This memo covers 6 crystals of space group R-3m. Their maximum zone-centre phonon frequency without LO shift, bulk modulus, mean nearest-neighbour distance and elastic constant C11 come from CHGNet 0.3.0 calculations run in the chgnet package and are given in the table that follows.

```
crystal     max. phonon at Γ, no LO shift (cm⁻¹)  bulk modulus (GPa)  mean nearest-neighbour distance (Å)  C11 (GPa)
TiTaO4                                     563.7               254.8                                2.101        352
HfGeO4                                     639.5               233.0                                2.132        371
Mn3Co2O5                                   358.2               118.3                                2.194        165
CdNiO2                                     397.9               117.6                                2.208        150
Ni3Cu2SbO8                                 501.6               104.6                                1.971        131
Li4Co3RuO8                                 568.1               103.3                                2.008        190
```

In most rows, a higher maximum zone-centre phonon frequency without LO shift is paired with a higher elastic constant C11. Treat this as a tendency, not a rule. Ni3Cu2SbO8 and Mn3Co2O5 go against this tendency. The maximum zone-centre phonon frequency without LO shift of Ni3Cu2SbO8 (501.6 cm⁻¹) is higher than that of Mn3Co2O5 (358.2 cm⁻¹), yet its elastic constant C11 (131 GPa) is lower than the elastic constant C11 of Mn3Co2O5 (165 GPa). Although the maximum zone-centre phonon frequency without LO shift of TiTaO4 (563.7 cm⁻¹) almost matches that of Li4Co3RuO8 (568.1 cm⁻¹), the elastic constant C11 does not: 352 GPa against 190 GPa. Of the crystals listed, HfGeO4 has the highest elastic constant C11 (371 GPa) and Ni3Cu2SbO8 has the lowest elastic constant C11 (131 GPa).